### Maximum shift of a host atom and outward shift of the neighbours in point defects in crystals that contain gallium

Listed are 10 point defects in crystals that contain gallium with their maximum shift of a host atom and outward shift of the neighbours, as calculated with MACE-MPA-0+D3(BJ) in MACE 0.3.16.

```
crystal     crystal structure                                             defect  max. shift of a host atom (Å)  mean outward shift of neighbours (Å)
Ga4CdAs4Se                R3m  Cd-on-Ga antisite (site 1 of 4), cell of 30 atoms                           0.13                                 0.127
Ga2InP3                P6_3mc  Ga-on-P antisite (next to 4 Ga), cell of 36 atoms                           0.05                                 0.041
Ga3InSe2S2               P3m1  Se-on-S antisite (next to 3 In), cell of 32 atoms                           0.02                                 0.019
Al3GaIn2N6                 Cm         In vacancy (site 2 of 2), cell of 35 atoms                           0.13                                 0.005
Ga2InAs3                 P3m1  Ga-on-As antisite (site 3 of 6), cell of 36 atoms                           0.04                                −0.014
Ga5As4P                   R3m   P-on-As antisite (site 4 of 4), cell of 30 atoms                           0.08                                −0.076
Ga3InN4                  P3m1          N vacancy (site 2 of 4), cell of 31 atoms                           0.20                                −0.083
Ga2CdO4                spinel                        O vacancy, cell of 27 atoms                           0.60                                −0.094
Ga2SeS                   P3m1          S vacancy (site 1 of 4), cell of 47 atoms                           0.21                                −0.213
Ga3InSe4                 P3m1         Ga vacancy (site 1 of 3), cell of 31 atoms                           0.78                                −0.426
```

In most cases the outward shift of the neighbours is smaller where the maximum shift of a host atom is larger. The Cd-on-Ga antisite in Ga4CdAs4Se departs from this: its maximum shift of a host atom is larger than that of the Ga-on-As antisite in Ga2InAs3 (0.13 Å against 0.04 Å), yet its outward shift of the neighbours is larger (0.127 Å against −0.014 Å). The Ga vacancy in Ga3InSe4 has the smallest outward shift of the neighbours (−0.426 Å), and the Cd-on-Ga antisite in Ga4CdAs4Se the largest (0.127 Å).